This entry records mean nearest-neighbour distance and density of 16 crystals of space group Imm2. The values were calculated with EAM, using LAMMPS. The mean atomic mass needed no calculation beyond the formula.

| crystal | mean nearest-neighbour distance (Å) | mean atomic mass (u) | density (g/cm³) |
|---|---|---|---|
| TaAg2W | 2.76 | 145 | 13.916 |
| FeCoPd | 2.57 | 74 | 9.668 |
| CoCuAg | 2.61 | 77 | 9.320 |
| Co2NiCu | 2.50 | 60 | 8.847 |
| AlWMo2 | 2.72 | 101 | 10.315 |
| FeCoNi | 2.50 | 58 | 8.574 |
| AlW2Mo | 2.72 | 123 | 12.477 |
| TiAu3Pt5 | 2.79 | 179 | 18.741 |
| NiPt | 2.56 | 127 | 16.659 |
| Fe2CoNi | 2.51 | 57 | 8.444 |
| Fe3CoNi3 | 2.49 | 58 | 8.498 |
| TiAg3 | 2.87 | 93 | 8.873 |
| FeCoPt | 2.54 | 103 | 14.166 |
| Ni3Au | 2.56 | 93 | 12.351 |
| PdPt | 2.74 | 151 | 16.967 |
| Co3NiCu | 2.49 | 60 | 8.845 |

With one element moving down its group, as in FeCoNi 2.50 Å, FeCoPd 2.57 Å, FeCoPt 2.54 Å, the mean nearest-neighbour distance showed no steady trend. On the whole, a larger mean nearest-neighbour distance went with a higher mean atomic mass in this table. The comparison of TiAg3 with NiPt ran the other way. With 2.87 Å against 2.56 Å, TiAg3 had the larger mean nearest-neighbour distance, yet its mean atomic mass of 93 u was lower than the 127 u of NiPt. A similar mean nearest-neighbour distance (2.57 Å for FeCoPd, 2.56 Å for NiPt) did not mean a similar mean atomic mass, which came out as 74 u and 127 u.